Each row gives the gap between filled and empty levels and maximum atomic spin moment of one of 9 point defects in crystals that contain carbon, as calculated with HSE06 in VASP. The crystal structures were relaxed beforehand with r2SCAN.

| crystal | crystal structure | defect | gap between filled and empty levels (eV) | max. spin moment of an atom (μB) |
|---|---|---|---|---|
| SiC | P3m1 | Ni-doped, cell of 70 atoms | 0.000 | 1.34 |
| GeC | zinc blende | C vacancy, cell of 31 atoms | 0.000 | 0.20 |
| MnCO3 | R-3c | C vacancy, cell of 39 atoms | 0.000 | 4.61 |
| C | diamond | Be-doped, cell of 54 atoms | 0.000 | 0.32 |
| SiCO4 | P2_1 | Al-doped, cell of 24 atoms | 0.567 | 0.31 |
| Na2PdC2 | P-3m1 | Rh-doped, cell of 30 atoms | 0.831 | 0.79 |
| MgCN2 | R-3m | far pair of Ge dopants, cell of 64 atoms | 1.106 | 0.30 |
| MnCN2 | R-3m | P-doped, cell of 32 atoms | 2.658 | 4.54 |
| CuCSN | R3m | 25% Co | 2.873 | 1.85 |

Of all entries, the C vacancy in MnCO3 has the largest maximum atomic spin moment, at 4.61 μB, and the C vacancy in GeC the smallest, at 0.20 μB. Here gap between filled and empty levels and maximum atomic spin moment vary without a clear connection.